Comparing density, density of states near the Fermi level and volume per atom among crystals that contain silver

For 18 crystals that contain silver, the density, density of states near the Fermi level and volume per atom were computed with PBE+D3(BJ). The program used was VASP. The table summarises the results. Only the mean atomic mass is not a calculated quantity here, as it follows from the formula.

| crystal | structure | density (g/cm³) | DOS within 0.2 eV of the Fermi level (states/eV per atom) | mean atomic mass (u) | volume per atom (Å³) |
|---|---|---|---|---|---|
| AgAsCl4 | P-1 | 3.72 | 0.7 | 54.1 | 24.128 |
| AlAgNCl | R3m | 3.95 | 0.4 | 46.1 | 19.370 |
| ZnAg2SiS4 | P-3m1 | 4.82 | 0.4 | 54.7 | 18.819 |
| Al3Ag | P-3m1 | 4.88 | 0.3 | 47.2 | 16.058 |
| VAgP2Se6 | C2 | 5.13 | 0.5 | 69.5 | 22.473 |
| InAgNF | P3m1 | 5.87 | 0.5 | 63.9 | 18.085 |
| Ti3AgSe6 | P-3m1 | 5.99 | 0.5 | 72.5 | 20.096 |
| GaAgTeSe | P-6m2 | 6.18 | 0.3 | 96.0 | 25.797 |
| GaAgSeS | Pm | 6.29 | 0.4 | 72.2 | 19.056 |
| LiAg | CsCl type | 6.53 | 0.3 | 57.4 | 14.608 |
| Li2Ag4O3 | P-3m1 | 7.27 | 0.5 | 54.8 | 12.516 |
| AgSn3 | P-3m1 | 7.97 | 0.5 | 116.0 | 24.157 |
| In3Ag | P-3m1 | 8.02 | 0.4 | 113.1 | 23.414 |
| AgSn | P4/mmm | 8.85 | 0.4 | 113.3 | 21.256 |
| LiAlAgAu | F-43m | 9.10 | 0.3 | 84.7 | 15.453 |
| InAg | WC type | 9.14 | 0.3 | 111.3 | 20.226 |
| In3Ag7 | P3m1 | 9.53 | 0.3 | 110.0 | 19.151 |
| CdAg2Pb | F-43m | 10.49 | 0.3 | 133.8 | 21.180 |

The density ranges from 3.72 g/cm³ for AgAsCl4 to 10.49 g/cm³ for CdAg2Pb. The table suggests a connection between density and mean atomic mass. Crystals with a higher density usually show a higher mean atomic mass as well.

The tendency does not hold for every pair. Compare Li2Ag4O3 and Ti3AgSe6: Li2Ag4O3 has the higher density (7.27 g/cm³ against 5.99 g/cm³), while its mean atomic mass is lower (54.8 u against 72.5 u). Density is mean atomic mass over volume per atom, and both quantities matter. The atoms of Ti3AgSe6 are heavier than those of Li2Ag4O3, but they also occupy more space, 20.096 Å³ against 12.516 Å³. This larger volume per atom is what makes Ti3AgSe6 the less dense of the two.